Calculations with r2SCAN+D3(BJ) in the unnamed code gave the mean nearest-neighbour distance, minimum direct gap and surface energy of 6 films with (10-11) faces, which are collected in the table below.

| crystal | crystal structure | film | mean nearest-neighbour distance (Å) | minimum direct gap (eV) | surface energy (J/m²) |
|---|---|---|---|---|---|
| MgZn2N2(10-11) | P-3m1 | 12.8 Å | 2.06 | 0.681 | 1.43 |
| Ca2SF2(10-11) | P-3m1 | 9.0 Å | 2.30 | 1.410 | 1.48 |
| GaInO3(10-11) | R-3 | 8.6 Å | 1.91 | 1.746 | 2.02 |
| ZnGeO3(10-11) | R-3 | 4.1 Å | 1.88 | 3.011 | 1.10 |
| LiNbO3(10-11) | R-3 | 13.0 Å | 1.89 | 4.128 | 1.07 |
| Al2O3(10-11) | R-3c | 4.0 Å | 1.72 | 4.330 | 2.56 |

On the whole, where the minimum direct gap was larger, the mean nearest-neighbour distance was smaller. Compared with MgZn2N2(10-11), Ca2SF2(10-11) had a larger minimum direct gap, 1.410 eV against 0.681 eV, and yet a larger mean nearest-neighbour distance, 2.30 Å against 2.06 Å, contrary to the tendency.